Calculated lattice parameter c and lattice parameter b of crystals of space group Aem2 that contain selenium

The table below lists the calculated lattice parameter c and lattice parameter b of 9 crystals of space group Aem2 that contain selenium. All values were obtained with PBE in VASP.

```json
[
  {"crystal": "Mg2ZnHgTe3Se", "c (Å)": 12.5816, "b (Å)": 9.0073},
  {"crystal": "In2CdTe2Se2", "c (Å)": 12.1642, "b (Å)": 8.9869},
  {"crystal": "In2CuAgSe4", "c (Å)": 12.1227, "b (Å)": 8.4961},
  {"crystal": "In2CdSe4", "c (Å)": 11.8242, "b (Å)": 8.4756},
  {"crystal": "GaInCu2Se4", "c (Å)": 11.5873, "b (Å)": 8.1894},
  {"crystal": "Cu2ZnSnSe4", "c (Å)": 11.5310, "b (Å)": 8.1912},
  {"crystal": "Zn4TeSe2S", "c (Å)": 11.5266, "b (Å)": 8.1727},
  {"crystal": "ZnAl2Se4", "c (Å)": 11.0143, "b (Å)": 7.9452},
  {"crystal": "Li3PSeS3", "c (Å)": 10.2515, "b (Å)": 8.0221}
]
```

There is a broad tendency for the lattice parameter c to be larger in crystals whose lattice parameter b is larger. The trend does not hold for Cu2ZnSnSe4 and GaInCu2Se4. Although the lattice parameter b of Cu2ZnSnSe4, 8.1912 Å, is larger than that of GaInCu2Se4, 8.1894 Å, its lattice parameter c is smaller, at 11.5310 Å against 11.5873 Å.

Averaged over the 3 crystals that contain tellurium, the lattice parameter c is 12.0908 Å, compared with 11.3885 Å for the remaining ones. The lattice parameter c ranges from 10.2515 Å for Li3PSeS3 up to 12.5816 Å for Mg2ZnHgTe3Se.